For 9 crystals that contain potassium we calculated the band gap and formation energy with r2SCAN in VASP 6.6.1, and the table collects those values.

\begin{tabular}{lrr}
\hline
crystal & band gap (eV) & formation energy (eV/atom) \\
\hline
K2Na2I2O (I4/mmm) & 2.0 & -1.5029 \\
KTlCl2 (P-3m1) & 4.2 & -1.6682 \\
KLaHf2O6 (P4/mmm) & 4.1 & -3.6487 \\
KTl2Bi3S6 (C2/m) & 1.1 & -0.6424 \\
KBiF4 (R-3m) & 5.2 & -2.7776 \\
K2SnPbO4 (P-6m2) & 1.3 & -1.3072 \\
KNa3Te2O6 (P-3) & 3.9 & -1.6152 \\
KCl (CsCl type) & 5.8 & -2.1740 \\
KH2N (P4\_2/ncm) & 3.1 & -0.4266 \\
\hline
\end{tabular}

Now compare band gap with formation energy: crystals with a larger band gap mostly have a lower formation energy. If you compare KCl with KLaHf2O6, it goes against the trend. KCl has the larger band gap (5.8 eV against 4.1 eV), and still its formation energy (-2.1740 eV/atom) is higher than that of KLaHf2O6 (-3.6487 eV/atom). Among these crystals, KH2N has the highest formation energy, -0.4266 eV/atom, while KLaHf2O6 has the lowest, -3.6487 eV/atom. So a word of caution: whether every crystal here can be made is not something these calculations show, and a few are known only on paper.